**Crystals of space group P1: computed density, minimum direct gap and effective electron mass**

For 9 crystals of space group P1 we compute the density, minimum direct gap and effective electron mass with r2SCAN+D3(BJ) in VASP. The table gives the values.

| crystal | density (g/cm³) | minimum direct gap (eV) | electron mass (mₑ) |
|---|---|---|---|
| H2SO3 | 2.186 | 5.992 | 1.5 |
| H2SeO3 | 3.363 | 5.061 | 1.2 |
| Be4I5Br3 | 3.933 | 4.909 | 0.9 |
| TeH2O3 | 4.578 | 4.217 | 0.8 |
| P8Se11S | 3.834 | 2.125 | 1.0 |
| In4SeS3 | 5.359 | 1.921 | 0.3 |
| P8TeSe11 | 3.990 | 1.843 | 1.0 |
| Se5S | 4.417 | 1.498 | 0.3 |
| AlIn2Se3 | 4.897 | 1.400 | 0.2 |

- The density spans from 2.186 g/cm³ for H2SO3 to 5.359 g/cm³ for In4SeS3.
- Sorting by density, we find that the effective electron mass mostly falls as the density rises.
- A case that does not fit is the comparison of TeH2O3 (density 4.578 g/cm³, effective electron mass 0.8 mₑ) with Se5S (density 4.417 g/cm³, effective electron mass 0.3 mₑ), where the higher density is accompanied by a larger effective electron mass.
- Grouping the 3 crystals that contain oxygen gives a mean density of 3.376 g/cm³. Outside this group the mean is 4.405 g/cm³.